# Computed density of states near the Fermi level and work function of films that contain titanium

Using CP2K at the PBE level, we obtain the density of states near the Fermi level and work function of 11 films that contain titanium, listed in the table. The crystal structures stem from an earlier relaxation with LDA.

```
crystal         crystal structure    film  DOS within 0.2 eV of the Fermi level (states/eV per atom)  work function (eV)
TiN(001)                rock salt  10.4 Å                                                       0.41                2.75
HfTiN2(010)                  C2/m   4.6 Å                                                       0.64                3.37
TiTaGe2(010)                 Amm2   4.5 Å                                                       0.98                3.60
TiMo(110)                    C2/m   6.9 Å                                                       1.17                3.67
TiAg(100)                  P4/nmm   4.3 Å                                                       1.34                3.89
Ti5WC6(100)                  C2/m  19.2 Å                                                       0.25                4.05
Hf2Ti7(010)                  Amm2   6.8 Å                                                       1.91                4.18
HfTiSi3Ge(100)                 C2   4.3 Å                                                       0.52                4.19
Ti3Pb(0001)              P6_3/mmc   4.7 Å                                                       1.90                4.23
TiWSi4(110)                  F222   4.0 Å                                                       0.58                4.33
TiVCo2Si2(010)             P2_1/m   7.2 Å                                                       1.07                4.62
```

The density of states near the Fermi level spans from 0.25 states/eV per atom for Ti5WC6(100) to 1.91 states/eV per atom for Hf2Ti7(010). The density of states near the Fermi level does not follow the work function in any clear way across these crystals. HfTiSi3Ge(100) and Ti3Pb(0001) have nearly the same work function (4.19 eV and 4.23 eV), but clearly different values of the density of states near the Fermi level (0.52 states/eV per atom and 1.90 states/eV per atom).